For 10 crystals of space group P-62m that contain phosphorus, we calculated the net spin moment per atom, lattice parameter a and formation energy with PBEsol, running VASP 6.6.1. Here is what came out. The mean atomic mass needs no calculation, since the formula fixes it.

\begin{tabular}{lrrrr}
\hline
crystal & mean atomic mass (u) & net moment per atom (μB) & a (Å) & formation energy (eV/atom) \\
\hline
MnFeP & 47.3 & 1.343 & 5.941 & -0.63 \\
MnAgP & 64.6 & 1.180 & 6.585 & 0.18 \\
MnAuP & 94.3 & 1.118 & 6.742 & 0.13 \\
MnCoP & 48.3 & 0.974 & 5.769 & -0.69 \\
Fe2P & 47.6 & 0.924 & 5.716 & -0.56 \\
MnNiP & 48.2 & 0.743 & 5.781 & -0.63 \\
FeCoP & 48.6 & 0.697 & 5.648 & -0.64 \\
MnCuP & 49.8 & 0.497 & 5.967 & -0.21 \\
FeNiP & 48.5 & 0.387 & 5.708 & -0.58 \\
CrGaP & 50.9 & 0.143 & 6.351 & -0.09 \\
\hline
\end{tabular}

As a rough rule here, the larger the lattice parameter a, the higher the formation energy. A case that breaks the pattern is MnFeP next to Fe2P. Its lattice parameter a is larger, 5.941 Å compared with 5.716 Å, and still its formation energy is lower, −0.63 eV/atom compared with −0.56 eV/atom. For the 4 crystals that contain iron, the lattice parameter a comes to 5.753 Å on average, against 6.199 Å for the remaining ones.